Here are 8 crystals of space group R3c that contain sulfur. The columns show minimum direct gaps. These are calculated values. The method is HSE06@PBE, and the program is GPAW 26.7.0. A separate method was used for the structures. They were relaxed with r2SCAN first. One column is not computed: the mean atomic mass. It is taken from the formula.

```
crystal	minimum direct gap (eV)	mean atomic mass (u)
LiNbS3	2.00	39
LiSbS3	1.16	45
GaInS3	1.31	56
LiTaS3	1.89	57
Ag3PS3	2.59	64
Ag3AsS3	2.44	71
Ag3BiS3	2.22	90
Au3PS3	2.65	103
```

The mean atomic mass and the minimum direct gap tend to rise together. A higher mean atomic mass usually comes with a larger minimum direct gap. Some crystals may not follow. An exception is GaInS3 compared with LiNbS3. Its mean atomic mass is higher: 56 u versus 39 u. Its minimum direct gap is smaller: 1.31 eV versus 2.00 eV.